Band gap, mean nearest-neighbour distance and formation energy computed for a set of crystals that contain oxygen

The table lists the band gap, mean nearest-neighbour distance and formation energy of 15 crystals that contain oxygen, calculated with r2SCAN+rVV10 in the unnamed code.

\begin{tabular}{lrrrr}
\hline
crystal & structure & band gap (eV) & mean nearest-neighbour distance (Å) & formation energy (eV/atom) \\
\hline
Li2Pd3SO8 & R-3m & 0.000 & 1.82 & -0.9406 \\
ScRu2BiO6 & R3 & 0.000 & 2.07 & -1.6983 \\
In2CdSiO6 & P-6m2 & 0.000 & 1.93 & -1.7659 \\
Ba2NbBiO6 & Amm2 & 0.431 & 2.14 & -2.6590 \\
MgZn3Cd2O6 & R3 & 1.105 & 1.99 & -1.6879 \\
ScZnInO4 & R3m & 2.298 & 2.02 & -2.4745 \\
Ca2Ti2SO5 & Amm2 & 2.326 & 1.99 & -3.1938 \\
H5C5N3O & P-1 & 2.487 & 1.15 & -0.1917 \\
BaHfAl2O6 & P4/mmm & 2.531 & 1.99 & -3.2128 \\
Ca3ZnO4 & P4/mmm & 3.006 & 2.22 & -2.7975 \\
Ba2LaNbO6 & C2/m & 3.615 & 2.17 & -3.3591 \\
ScInO3 & R-3 & 3.902 & 2.07 & -2.8855 \\
Al2O3 & R3m & 5.058 & 1.86 & -3.2634 \\
SiO2 & P6\_222 & 6.199 & 1.61 & -3.0413 \\
Al2O3 & R-3c & 7.149 & 1.85 & -3.3749 \\
\hline
\end{tabular}

A higher formation energy generally went together with a smaller band gap. One exception was H5C5N3O: its formation energy was higher than that of In2CdSiO6 (−0.1917 eV/atom against −1.7659 eV/atom), yet its band gap was larger (2.487 eV against 0.000 eV). Ca3ZnO4 also departed from the tendency when compared with Ca2Ti2SO5. Its formation energy was higher (−2.7975 eV/atom against −3.1938 eV/atom), but its band gap was larger (3.006 eV against 2.326 eV). A similar formation energy did not mean a similar band gap: Ba2LaNbO6 and Al2O3 (R-3c) had −3.3591 eV/atom and −3.3749 eV/atom, yet 3.615 eV and 7.149 eV.